### Calculated mean nearest-neighbour distance, density and minimum direct gap of crystals of 5 elements

The table lists mean nearest-neighbour distance, density and minimum direct gap for 11 crystals of 5 elements, calculated with AM05 in SIESTA. Mean atomic mass is fixed by the formula, so it is not a result of these calculations.

```
crystal               mean nearest-neighbour distance (Å)  density (g/cm³)  minimum direct gap (eV)  mean atomic mass (u)
Sr2ZrSnS2O4 (I4/m)                                   2.33            5.012                     2.53                    51
Zn3Hg3TeSe2S3 (P31m)                                 2.42            6.598                     0.50                    98
RbZn2BH2O3 (R32)                                     1.65            3.448                     4.48                    31
KCaZrBiO6 (F-43m)                                    2.23            5.503                     1.10                    48
ZrHfTiSiSe8 (I-4)                                    2.46            6.125                     0.22                    81
ZrHfTiSiS8 (I-4)                                     2.30            4.448                     0.53                    50
Al2In2CdHgO8 (Pm)                                    2.01            6.830                     0.60                    52
Sr2ZrHfS2O4 (I4/m)                                   2.33            5.610                     2.38                    57
ZrHfTiSiO8 (I-4)                                     1.82            6.449                     3.43                    39
RbZn2BBr2O3 (R32)                                    1.97            3.397                     4.05                    48
BaMgHfTiO6 (F-43m)                                   2.14            6.248                     1.63                    48
```

Of all crystals here, RbZn2BH2O3 has the largest minimum direct gap and ZrHfTiSiSe8 the smallest. The mean atomic mass and the minimum direct gap tend to move in opposite directions: a higher mean atomic mass mostly comes with a smaller minimum direct gap. The trend fails for Sr2ZrSnS2O4 against KCaZrBiO6. Mean atomic mass: 51 u and 48 u. Minimum direct gap: 2.53 eV and 1.10 eV. So Sr2ZrSnS2O4 has the higher mean atomic mass, yet its minimum direct gap is larger. Replacing one element by the next in its group lowers the minimum direct gap at each step: ZrHfTiSiO8 3.43 eV, ZrHfTiSiS8 0.53 eV, ZrHfTiSiSe8 0.22 eV. The 8 crystals that contain oxygen have a mean minimum direct gap of 2.52 eV, the others one of 0.42 eV.

Calculations of this kind leave open whether all these crystals can be made. Some exist only on paper.